Calculated transverse speed of sound, lattice parameter c and bulk modulus for crystals with the hcp structure

Calculations with r2SCAN in VASP gave the transverse speed of sound, lattice parameter c and bulk modulus of the 14 crystals with the hcp structure listed here.

| crystal | transverse speed of sound (km/s) | c (Å) | bulk modulus (GPa) |
|---|---|---|---|
| Sc | 3.052 | 5.19 | 55.1 |
| Al | 3.295 | 4.63 | 89.0 |
| Zr | 2.532 | 5.16 | 95.4 |
| Ag | 1.732 | 4.74 | 106.9 |
| Hf | 2.192 | 5.03 | 113.5 |
| Au | 1.124 | 4.88 | 151.2 |
| Cu | 2.482 | 4.13 | 160.9 |
| Pd | 1.588 | 4.63 | 184.1 |
| Ni | 3.083 | 4.08 | 210.2 |
| Co | 2.937 | 4.02 | 219.3 |
| Rh | 2.989 | 4.35 | 282.2 |
| Ir | 2.645 | 4.44 | 376.7 |
| Re | 2.925 | 4.46 | 396.4 |
| Os | 3.511 | 4.32 | 438.8 |

The table showed a tendency for crystals of higher bulk modulus to have a smaller lattice parameter c. An exception was Re: its bulk modulus of 396.4 GPa was higher than the 160.9 GPa of Cu, yet its lattice parameter c, 4.46 Å, was larger than that of Cu, 4.13 Å. The highest bulk modulus was calculated for Os, at 438.8 GPa, and the lowest bulk modulus for Sc, at 55.1 GPa.